**Crystals that contain scandium: band gaps**

The band gaps of 8 crystals that contain scandium are shown below. They were computed with FLEUR at the LDA level. The geometries come from an earlier relaxation with PBE. The mean atomic mass depends only on the formula. The calculations do not affect it.

| crystal | structure | mean atomic mass (u) | band gap (eV) |
|---|---|---|---|
| ScInN2 | C2/m | 46.9 | 1.076 |
| KScTeS | R3m | 60.9 | 0.646 |
| Sc2Hf2InN5 | R-3m | 63.2 | 0.413 |
| Y3Sc2GaN6 | P3m1 | 42.5 | 0.278 |
| Sc2AlN3 | I4/mmm | 26.5 | 0.186 |
| Sc3P2 | P4/m | 39.4 | 0.000 |
| Sc3TiN4 | Pm-3m | 29.8 | 0.000 |
| ScVSi2 | Pmn2_1 | 38.0 | 0.000 |

The band gap and the mean atomic mass tend to rise together. A larger band gap usually goes with a higher mean atomic mass. Compare ScInN2 and Sc2Hf2InN5. The band gap is 1.076 eV for ScInN2 and 0.413 eV for Sc2Hf2InN5. The mean atomic mass is 46.9 u for ScInN2 and 63.2 u for Sc2Hf2InN5. So ScInN2 has the larger band gap but the lower mean atomic mass. Sc2AlN3 is another exception. Its band gap of 0.186 eV is larger than that of Sc3P2 (0.000 eV), yet its mean atomic mass of 26.5 u is lower than the 39.4 u of Sc3P2.